# Table of density and mean nearest-neighbour distance for crystals of space group Amm2

Here are 8 crystals of space group Amm2 with their density and mean nearest-neighbour distance. The values come from PBEsol calculations run in the unnamed code. Mean atomic mass is listed for reference. It follows from the formula.

| crystal | density (g/cm³) | mean atomic mass (u) | mean nearest-neighbour distance (Å) |
|---|---|---|---|
| SnTeO5 | 5.5 | 46.6 | 1.9105 |
| Ca2NbBiO6 | 3.8 | 47.8 | 1.9989 |
| Sr2NbBiO6 | 4.2 | 57.3 | 2.0234 |
| Ba2NbBiO6 | 6.7 | 67.3 | 2.1374 |
| HfTa2Nb2N5 | 12.4 | 79.6 | 2.1729 |
| TiAlSi | 3.9 | 34.3 | 2.5914 |
| Y2Mn2AlSb | 5.9 | 72.7 | 2.7354 |
| LiMg14Hf | 2.5 | 32.9 | 3.0837 |

Of all the crystals here, SnTeO5 has the smallest mean nearest-neighbour distance, 1.9105 Å, and LiMg14Hf the largest, 3.0837 Å. Sorting by mean nearest-neighbour distance tells little about density. The two look unrelated in this set. Ba2NbBiO6 and HfTa2Nb2N5 are close in mean nearest-neighbour distance, 2.1374 Å against 2.1729 Å. In density they sit well apart, 6.7 g/cm³ against 12.4 g/cm³. The series Ca2NbBiO6 1.9989 Å, Sr2NbBiO6 2.0234 Å, Ba2NbBiO6 2.1374 Å swaps one element for the next one down the group, and the mean nearest-neighbour distance climbs every time.